**Mean nearest-neighbour distance and minimum direct gap of crystals of space group P4/mbm**

Values of mean nearest-neighbour distance and minimum direct gap were computed with PBEsol in VASP for 17 crystals of space group P4/mbm. They are listed below. The column of mean atomic mass is derived from the formula of each crystal rather than calculated.

```
crystal    mean nearest-neighbour distance (Å)  mean atomic mass (u)  minimum direct gap (eV)
LiNbO3                                  2.0452                  29.6                     2.08
NaNbO3                                  2.0822                  32.8                     1.97
MoTeO6                                  1.8999                  39.9                     0.32
Sr2GaSbO6                               2.0897                  46.3                     0.83
LiTaO3                                  2.0507                  47.2                     2.67
Sr2ZrSnO6                               2.1693                  48.1                     2.99
NaTaO3                                  2.0865                  50.4                     2.64
SrSnO3                                  2.1639                  50.9                     2.20
SrHfO3                                  2.1733                  62.8                     3.81
WS3                                     2.1665                  70.0                     1.27
Pb2CBr2O3                               2.0209                  79.3                     2.70
Cs2ClF                                  3.0144                  80.1                     4.77
Cs2BrF                                  3.0481                  91.2                     3.99
Cs2IF                                   3.1094                 102.9                     3.16
WSe3                                    2.2969                 105.2                     0.62
CsGeI3                                  3.1487                 117.2                     0.30
CsSnI3                                  3.2607                 126.5                     0.28
```

The mean nearest-neighbour distance and the mean atomic mass tend to increase together: crystals with a larger mean nearest-neighbour distance mostly have a higher mean atomic mass. Sr2GaSbO6 has a larger mean nearest-neighbour distance than Pb2CBr2O3 (2.0897 Å against 2.0209 Å), but its mean atomic mass is lower (46.3 u against 79.3 u). Whether all of these crystals can actually be made is not shown by such calculations. Several exist only on paper.